## Data on point defects in crystals that contain palladium: density of states near the Fermi level, substitution energy, distance to the site's neighbours and change in volume per atom

For 10 point defects in crystals that contain palladium, the density of states near the Fermi level, substitution energy, distance to the site's neighbours and change in volume per atom given here were obtained from HSE06 calculations carried out with the unnamed plane-wave code.

```
crystal   crystal structure                      defect  DOS within 0.4 eV of the Fermi level (states/eV per atom)  substitution energy (eV)  mean distance to neighbours (Å)  change in volume (%)
Pd                      fcc  Nb-doped, cell of 27 atoms                                                        1.1                    -3.930                           2.7246                 0.368
TaPd3                I4/mmm  Ti-doped, cell of 36 atoms                                                        0.3                    -0.604                           2.7748                -0.239
V3Pd                  Pm-3n  Ti-doped, cell of 32 atoms                                                        0.8                    -0.462                           2.7982                 0.681
Pd3Se4             I4_1/amd  Cl-doped, cell of 28 atoms                                                        0.4                     0.222                           2.6020                 0.162
NiPdGe               P4/nmm  As-doped, cell of 24 atoms                                                        0.2                     0.500                           2.4951                 0.365
Pd5SnP               P4/mmm  Sb-doped, cell of 28 atoms                                                        0.3                     0.588                           2.8528                 0.214
Pd9Sn2Bi             P4/mmm  Pb-doped, cell of 24 atoms                                                        0.3                     0.789                           2.8630                 0.855
AlPd              CsCl type  Ni-doped, cell of 32 atoms                                                        0.3                     0.805                           2.5635                -1.003
Pd2Si                 P-62m  Cu-doped, cell of 27 atoms                                                        0.1                     1.086                           2.4535                -0.625
V2AuPdS4              P-3m1  Mn-doped, cell of 32 atoms                                                        0.3                     3.613                           2.2808                -0.615
```

There is a general tendency for the change in volume per atom to be larger in crystals whose distance to the site's neighbours is larger. Ti-doped TaPd3 and As-doped NiPdGe go against this: Ti-doped TaPd3 has the larger distance to the site's neighbours of the two (2.7748 Å against 2.4951 Å), yet its change in volume per atom is smaller (-0.239 % against 0.365 %). The comparison of Sb-doped Pd5SnP with Nb-doped Pd yields an exception too, because the distance to the site's neighbours of Sb-doped Pd5SnP is larger (2.8528 Å against 2.7246 Å) and yet its change in volume per atom is smaller, 0.214 % as opposed to 0.368 % for Nb-doped Pd. Among the entries, Pb-doped Pd9Sn2Bi has the largest distance to the site's neighbours at 2.8630 Å, while Mn-doped V2AuPdS4 has the smallest, at 2.2808 Å. The defects are neutral, and their energies refer to atoms exchanged with the pure elements.